For 7 crystals that contain germanium, the table reports the elastic constant C44, estimated Vickers hardness and elastic constant C11, computed at the MACE-MPA-0 level in MACE 0.3.16.

| crystal | structure | C44 (GPa) | estimated Vickers hardness (GPa) | C11 (GPa) |
|---|---|---|---|---|
| Si3GeSn2 | P3m1 | 24.11 | 4 | 101.32 |
| Si7Ge8Sn | F-43m | 45.70 | 6 | 106.12 |
| Si2GeSn | P-4m2 | 36.50 | 5 | 112.76 |
| SiGe7 | P-43m | 54.90 | 7 | 115.63 |
| Ge11Sn | P3m1 | 32.16 | 6 | 123.22 |
| Si9Ge | I-4 | 64.44 | 7 | 137.79 |
| Si9Ge | R3m | 41.84 | 7 | 159.76 |

The elastic constant C44 ranges from 24.11 GPa for Si3GeSn2 to 64.44 GPa for Si9Ge (I-4). Across the table, the estimated Vickers hardness mostly rises with the elastic constant C44, though not in every case. Si7Ge8Sn and Si9Ge (R3m) run against the tendency: with an elastic constant C44 of 45.70 GPa against 41.84 GPa, Si7Ge8Sn has the higher elastic constant C44, whereas its estimated Vickers hardness, 6 GPa against 7 GPa, is lower.